Computed lattice parameter a, elastic constant C33 and elastic constant C13 for crystals of the WC type

The table below lists the lattice parameter a, elastic constant C33 and elastic constant C13 of 6 crystals of the WC type, all calculated with LDA in SIESTA 5.4.2.

| crystal | a (Å) | C33 (GPa) | C13 (GPa) |
|---|---|---|---|
| TaN | 2.90 | 914 | 175 |
| MoN | 2.84 | 816 | 254 |
| SnS | 3.78 | 165 | 50 |
| ZrS | 3.40 | 316 | 119 |
| HfS | 3.33 | 340 | 136 |
| NbN | 2.93 | 838 | 158 |

The largest lattice parameter a in the table belongs to SnS (3.78 Å). The smallest lattice parameter a belongs to MoN (2.84 Å). Sorted by elastic constant C13, the crystals fall in exactly the reverse order of a sort by lattice parameter a, with no exceptions. A mean lattice parameter a of 3.50 Å applies to the 3 crystals that contain sulfur, against 2.89 Å for all other entries.